The following table gives calculated values for the longitudinal speed of sound, elastic constant C12 and elastic constant C44 of 9 crystals of space group P-6m2 that contain platinum. All values come from PET-OMat-S calculations performed in UPET.

| crystal | longitudinal speed of sound (km/s) | C12 (GPa) | C44 (GPa) |
|---|---|---|---|
| MnFe2Pt | 6.136 | 298.3 | 70 |
| MnFe4CoPt2 | 4.958 | 187.2 | 38 |
| PtRu5 | 5.855 | 182.2 | 110 |
| Ag4PtIr3 | 4.121 | 153.3 | 31 |
| Ni2CuPt | 4.832 | 147.9 | 53 |
| CoCuPt2 | 4.460 | 145.1 | 63 |
| Ag4Pt3Ir | 3.977 | 129.2 | 29 |
| Co6NiPt | 5.040 | 98.5 | 80 |
| SrAlPt | 3.278 | 81.7 | 21 |

As a rule, those crystals whose longitudinal speed of sound is higher also have an elastic constant C44 that is higher. An exception is MnFe4CoPt2 compared with CoCuPt2. Its longitudinal speed of sound is higher: 4.958 km/s versus 4.460 km/s. Its elastic constant C44 is lower: 38 GPa versus 63 GPa. With longitudinal speeds of sound of 4.958 km/s and 5.040 km/s, MnFe4CoPt2 and Co6NiPt are almost alike in this respect, whereas their elastic constants C44, 38 GPa and 80 GPa, are clearly apart.